# Single layers: band gap, ionisation energy and electron affinity

For 7 single layers, band gap, ionisation energy and electron affinity were calculated with PBE+D3 using Quantum ESPRESSO. The results are given below. The geometries were taken from a previous relaxation with PBE+D3(BJ).

| crystal | band gap (eV) | ionisation energy (eV) | electron affinity (eV) |
|---|---|---|---|
| ZnCdCl4 | 4.099 | 7.8 | 3.75 |
| GaS | 2.426 | 6.3 | 3.85 |
| InS | 1.863 | 6.4 | 4.55 |
| Sb2TeSe2 | 0.854 | 5.4 | 4.56 |
| GaSe | 2.040 | 5.8 | 3.79 |
| CaHBr | 4.242 | 6.9 | 2.62 |
| LaIO | 3.464 | 6.5 | 3.07 |

The largest electron affinity in the table belongs to Sb2TeSe2 (4.56 eV), the smallest to CaHBr (2.62 eV). Where the electron affinity is larger, the band gap is usually smaller.

The tendency does not hold for ZnCdCl4 compared with LaIO. With electron affinity values of 3.75 eV and 3.07 eV, their band gaps are 4.099 eV and 3.464 eV, so the band gap of ZnCdCl4 is larger. With almost equal electron affinity values, 3.75 eV for ZnCdCl4 and 3.79 eV for GaSe, the two differ clearly in band gap: 4.099 eV against 2.040 eV.